**Calculated maximum atomic spin moment and gap between filled and empty levels for nitrogen interstitials**

Listed below are 8 nitrogen interstitials together with their maximum atomic spin moment and gap between filled and empty levels, as obtained from calculations with mBJ in VASP. The underlying structures are those obtained from an earlier relaxation with PBEsol.

| crystal | crystal structure | defect | max. spin moment of an atom (μB) | gap between filled and empty levels (eV) |
|---|---|---|---|---|
| ZnGeN2 | R3m | N interstitial, cell of 29 atoms | 0.23 | 0.000 |
| Ga2InN3 | P3m1 | N interstitial, cell of 25 atoms | 0.47 | 0.290 |
| YSc2Al3N6 | C2 | N interstitial, cell of 37 atoms | 0.25 | 0.327 |
| AlBN2 | Pm | N interstitial, cell of 33 atoms | 0.47 | 1.206 |
| Y3Al2InN6 | P31m | N interstitial, cell of 37 atoms | 0.42 | 1.216 |
| Ge3N4 | I-43d | N interstitial, cell of 29 atoms | 0.41 | 1.562 |
| AlN | wurtzite | N interstitial, cell of 37 atoms | 0.48 | 1.836 |
| Si4SeN4O | Cm | N interstitial, cell of 31 atoms | 0.61 | 3.094 |

The gap between filled and empty levels and the maximum atomic spin moment show a broad tendency to go together. Crystals with a larger gap between filled and empty levels mostly also have a larger maximum atomic spin moment. Against this tendency, the N interstitial in Ge3N4 has a larger gap between filled and empty levels than the N interstitial in Ga2InN3 (1.562 eV and 0.290 eV) but a smaller maximum atomic spin moment (0.41 μB and 0.47 μB). The crystals the N interstitial in Si4SeN4O and the N interstitial in ZnGeN2 mark the two ends of the range in gap between filled and empty levels, with 3.094 eV and 0.000 eV, respectively.